# Mean nearest-neighbour distance and surface energy in a set of films with (11-20) faces

The mean nearest-neighbour distance and surface energy tabulated here were calculated for 8 films with (11-20) faces. The calculations used PET-MAD-S 1.6 and were run in UPET.

| crystal | crystal structure | film | mean nearest-neighbour distance (Å) | surface energy (J/m²) |
|---|---|---|---|---|
| CaMg2Bi2(11-20) | P-3m1 | 4.7 Å | 2.92 | 0.54 |
| CaAgAs(11-20) | P6_3/mmc | 8.8 Å | 2.69 | 0.91 |
| Cd2TeSe(11-20) | P3m1 | 4.5 Å | 2.63 | 0.24 |
| InBSb2(11-20) | P3m1 | 4.0 Å | 2.35 | 0.29 |
| GaInP2(11-20) | R3m | 4.1 Å | 2.35 | 0.60 |
| Cr2GaC(11-20) | P6_3/mmc | 4.3 Å | 2.06 | 2.47 |
| Al2CS(11-20) | R-3m | 4.8 Å | 2.04 | 1.82 |
| VMoN2(11-20) | P-6m2 | 6.9 Å | 2.02 | 2.70 |

Of the crystals listed, VMoN2(11-20) has the highest surface energy, at 2.70 J/m², and Cd2TeSe(11-20) the lowest surface energy, at 0.24 J/m². On balance, a higher surface energy goes with a smaller mean nearest-neighbour distance in this set. An exception is CaAgAs(11-20) compared with InBSb2(11-20): although the surface energy of CaAgAs(11-20) is higher (0.91 J/m² against 0.29 J/m²), its mean nearest-neighbour distance is larger (2.69 Å against 2.35 Å).